The values in the table below are the Fermi velocity and density of 11 crystals of two elements, calculated with PBEsol using VASP.

```
crystal   structure  mean Fermi velocity (×10⁵ m/s)  density (g/cm³)
PrO       rock salt                           0.959            8.781
Fe3Ni          C2/m                           2.368            8.657
NbFe3    Cu3Au type                           3.472            9.096
VAl         WC type                           3.568            4.580
CuRu      CsCl type                           3.936           11.024
Pt3W         I4/mmm                           4.204           21.299
SnS        P4_2/mmc                           5.078            4.910
YAl       CsCl type                           5.431            4.249
ReW3         P4/mmm                           5.628           19.833
TaS       NiAs type                           6.179           11.804
CaGe2        I4/mmm                           8.944            4.811
```

Sorting the table by Fermi velocity does not bring the density into any recognisable order.